Work function and density of states near the Fermi level in a set of sheets that contain molybdenum

Using SIESTA 5.4.2 with LDA, the work function and density of states near the Fermi level of 8 sheets that contain molybdenum were calculated, and they are listed in the following table.

\begin{tabular}{lrrr}
\hline
crystal & form & work function (eV) & DOS within 0.2 eV of the Fermi level (states/eV per atom) \\
\hline
ReMoTe4 & single layer & 4.51 & 0.35 \\
ReMoSe4 & single layer & 4.56 & 0.39 \\
ReMoS4 & 3 layers & 4.71 & 0.42 \\
MoSnSe4 & single layer & 5.39 & 0.32 \\
TaMoS4 & single layer & 6.12 & 0.45 \\
IrMoO4 & single layer & 6.72 & 0.43 \\
VMoS4 & 2 layers & 6.25 & 0.53 \\
MoTe2 & single layer & 4.68 & 0.23 \\
\hline
\end{tabular}

The density of states near the Fermi level and the work function tend to rise together: a higher density of states near the Fermi level usually goes with a larger work function. The tendency does not hold for ReMoTe4 and MoTe2. Although the density of states near the Fermi level of ReMoTe4 is higher (0.35 states/eV per atom against 0.23 states/eV per atom), its work function is smaller (4.51 eV against 4.68 eV). The comparison of ReMoSe4 and MoSnSe4 gives one more exception. For ReMoSe4, the density of states near the Fermi level is 0.39 states/eV per atom and the work function is 4.56 eV, while for MoSnSe4 they are 0.32 states/eV per atom and 5.39 eV, so here the higher density of states near the Fermi level comes with a work function that is smaller. IrMoO4 has the largest work function in the table, 6.72 eV, and ReMoTe4 has the smallest, 4.51 eV. Grouping the crystals shows that the 3 which contain rhenium reach a mean work function of 4.59 eV, against 5.83 eV for the others.